The density of states near the Fermi level, work function and surface energy in the following table are calculated values. They were obtained with PBEsol in GPAW for 19 films with (11-20) faces.

| crystal | crystal structure | film | DOS within 0.2 eV of the Fermi level (states/eV per atom) | work function (eV) | surface energy (J/m²) |
|---|---|---|---|---|---|
| LaLu(11-20) | WC type | 8.9 Å | 1.79 | 2.959 | 1.0 |
| Ti2NO(11-20) | R-3m | 9.0 Å | 0.69 | 3.103 | 2.6 |
| Ti2C(11-20) | R-3m | 7.6 Å | 1.03 | 3.147 | 3.2 |
| NbVC2(11-20) | P-6m2 | 4.5 Å | 0.72 | 4.014 | 3.3 |
| In2Bi(11-20) | P-6m2 | 5.4 Å | 0.45 | 4.018 | 0.3 |
| NbMoN2(11-20) | P-6m2 | 7.3 Å | 0.41 | 4.133 | 2.0 |
| Al3Rh(11-20) | P-6m2 | 5.8 Å | 0.53 | 4.148 | 1.5 |
| Ag6Au(11-20) | R-3 | 7.6 Å | 0.25 | 4.247 | 1.2 |
| Ge4SnC(11-20) | P3m1 | 7.7 Å | 0.33 | 4.257 | 0.5 |
| TiWN2(11-20) | P-6m2 | 5.7 Å | 0.76 | 4.260 | 3.2 |
| FeNi(11-20) | R-3m | 4.9 Å | 1.06 | 4.402 | 2.6 |
| AlBSbN(11-20) | R3m | 5.1 Å | 0.24 | 4.418 | 0.7 |
| RhRu(11-20) | R-3m | 8.0 Å | 1.44 | 4.462 | 3.1 |
| PtTe(11-20) | R-3m | 4.0 Å | 0.67 | 4.499 | 1.0 |
| FePd(11-20) | R-3m | 5.3 Å | 0.86 | 4.518 | 2.0 |
| AuPd2Sn2(11-20) | P3m1 | 6.7 Å | 0.43 | 4.554 | 0.9 |
| TiTaSi2(11-20) | R-3m | 7.1 Å | 0.75 | 4.568 | 2.0 |
| CoRh(11-20) | WC type | 9.2 Å | 1.38 | 4.607 | 2.7 |
| Si3C(11-20) | R3m | 5.1 Å | 0.36 | 5.090 | 1.2 |

The largest work function in the table belongs to Si3C(11-20) and the smallest work function to LaLu(11-20). In this table, the surface energy and the work function show no clear relation. The 4 crystals that contain titanium have a mean work function of 3.769 eV, the others one of 4.288 eV.